Here we turn to 10 crystals of space group R-3. Their band gap and net spin moment per atom, as listed in the table, come from calculations with PBEsol+SOC performed in VASP. Before these calculations, all structures were relaxed with PBEsol. The column for mean atomic mass stands apart from the others, being derived from the formula rather than calculated.

| crystal | band gap (eV) | mean atomic mass (u) | net moment per atom (μB) |
|---|---|---|---|
| Ti3VS6 | 0.0 | 39 | 0.178 |
| Ba2SrRuO6 | 0.0 | 56 | 0.196 |
| CaLa2MnO6 | 1.8 | 47 | 0.300 |
| MnNiF6 | 0.9 | 28 | 0.625 |
| Ba2SrRuS6 | 0.0 | 66 | 0.272 |
| La2MgMnO6 | 1.7 | 45 | 0.300 |
| Ba2SrRuSe6 | 0.0 | 94 | 0.203 |
| La2MnNiO6 | 0.4 | 49 | 0.500 |
| Ti3MnS6 | 0.0 | 39 | 0.290 |
| La2MnCdO6 | 1.8 | 54 | 0.300 |

Where the net spin moment per atom is larger, the band gap is usually larger too. A comparison of MnNiF6 with CaLa2MnO6 runs the other way. With 0.625 μB against 0.300 μB, the net spin moment per atom of MnNiF6 is larger, while its band gap, 0.9 eV against 1.8 eV, is smaller. Splitting the table, one finds a mean net spin moment per atom of 0.386 μB among the 6 crystals that contain manganese and of 0.212 μB among the others. Not all of these crystals need exist outside of calculation. Results of this kind leave open whether they can be made.